# Calculated band gap and effective hole mass of crystals that contain scandium

Calculations with revPBE in FLEUR gave the band gap and effective hole mass shown here for 8 crystals that contain scandium. All structures had been relaxed with PBE before these calculations.

| crystal | band gap (eV) | hole mass (mₑ) |
|---|---|---|
| Sc3InN4 (C2/m) | 1.029 | 0.6 |
| ScAlO3 (R-3c) | 3.952 | 0.9 |
| YScAlN3 (C2/c) | 0.636 | 0.4 |
| ScAlIn2N4 (P2/m) | 0.781 | 0.5 |
| Y2ScAlN4 (P2/m) | 0.348 | 0.4 |
| ScInN2 (R-3m) | 1.905 | 0.4 |
| Sc3InN4 (Cmmm) | 0.830 | 0.4 |
| YScAl2O6 (R32) | 4.034 | 1.0 |

The table shows a tendency for the band gap to be larger in crystals whose effective hole mass is larger. Against the trend, ScAlIn2N4, although its effective hole mass (0.5 mₑ) is larger than that of ScInN2 (0.4 mₑ), has a band gap of 0.781 eV, which is smaller than the 1.905 eV of ScInN2.

Calculated with revPBE, band gaps usually come out below the measured values.